The table gives calculated values of the formation energy and band gap for 8 crystals of space group Cmcm. The calculations were done in VASP with r2SCAN. Unlike the other columns, the mean atomic mass was not calculated in the runs but simply worked out from the formula. It should be kept in mind that these calculations cannot tell whether every one of these crystals can be made. Some of them exist only on paper.

```
crystal    formation energy (eV/atom)  band gap (eV)  mean atomic mass (u)
HfAl2O5                       -3.4885           5.86                 39.06
Hf3AlC                        -0.7219           0.00                114.89
HfCo2SiGe                     -0.5342           0.00                 79.41
CaCo2O4                       -1.8155           0.69                 31.71
TlPbI3                        -0.9116           2.52                158.46
AlSb                           0.0119           0.00                 74.37
BaCaZr2O6                     -3.6014           3.99                 45.59
CsRbPt3S4                     -0.8803           1.73                103.54
```

In most cases, a crystal with a higher formation energy has a smaller band gap. HfAl2O5 departs from this tendency: its formation energy is higher than that of BaCaZr2O6 (-3.4885 eV/atom against -3.6014 eV/atom), yet its band gap is larger (5.86 eV against 3.99 eV). The 3 crystals that contain oxygen have a mean band gap of 3.51 eV, while the others have a mean band gap of 0.85 eV.